Computed effective hole mass and effective electron mass for a set of crystals that contain iodine

The effective hole mass and effective electron mass given below for 15 crystals that contain iodine were obtained from PBE+D3(BJ) calculations performed with VASP.

\begin{tabular}{lrrr}
\hline
crystal & structure & hole mass (mₑ) & electron mass (mₑ) \\
\hline
Mg2SbI & R3m & 0.287 & 0.175 \\
HgIBr & P-4m2 & 0.504 & 0.186 \\
BiI & C2/m & 0.506 & 0.154 \\
SbAsS2I2 & P2\_1/m & 0.522 & 0.272 \\
InTeI & P2\_1/c & 0.580 & 1.071 \\
Sb2Te2ICl & P3m1 & 0.594 & 0.190 \\
Rb2CdICl3 & Immm & 0.643 & 0.481 \\
BiTeI & P3m1 & 0.649 & 0.322 \\
Bi2Se2ICl & Pmn2\_1 & 0.743 & 0.315 \\
LaBiI2O2 & P4mm & 0.759 & 0.232 \\
CdPbI4 & P3m1 & 1.000 & 0.509 \\
BiI3 & R-3 & 1.103 & 0.495 \\
InSbI6 & R3 & 1.173 & 0.893 \\
Mg2PbI3Br3 & Pm & 1.426 & 0.828 \\
LaAsI6 & R3 & 1.715 & 1.507 \\
\hline
\end{tabular}

LaAsI6 shows the largest effective hole mass of all entries, 1.715 mₑ. At the other end of the range lies Mg2SbI, with 0.287 mₑ. The effective electron mass and the effective hole mass are positively correlated in this set, in that a larger effective electron mass usually goes together with a larger effective hole mass. A comparison of InTeI and LaBiI2O2 runs against this tendency. InTeI has the larger effective electron mass of the two (1.071 mₑ against 0.232 mₑ), while its effective hole mass (0.580 mₑ) is smaller than that of LaBiI2O2 (0.759 mₑ).